Band gap and shear modulus across crystals that contain sulfur

Calculations with LDA in SIESTA gave the band gap and shear modulus listed here. The table holds 10 crystals that contain sulfur.

| crystal | structure | band gap (eV) | shear modulus (GPa) |
|---|---|---|---|
| PtS2 | Pa-3 | 0.000 | 46.49 |
| NbS2 | R3m | 0.000 | 32.42 |
| PtS2 | P6_3mc | 0.370 | 34.13 |
| Al2SeS | R3m | 1.072 | 21.97 |
| LiScS2 | P-6m2 | 0.785 | 16.43 |
| Mg2SeS | Cm | 2.888 | 15.68 |
| Hf2SeS3 | P3m1 | 0.298 | 32.72 |
| AlCdS2F | P4/mmm | 0.000 | 50.37 |
| K2BaS2 | P-3m1 | 2.776 | 16.09 |
| GeS | rock salt | 0.000 | 57.25 |

There is a tendency here. A larger band gap mostly means a lower shear modulus. PtS2 (P6_3mc) and NbS2 are one exception. The band gap of PtS2 (P6_3mc) is larger (0.370 eV against 0.000 eV). But its shear modulus is higher (34.13 GPa against 32.42 GPa).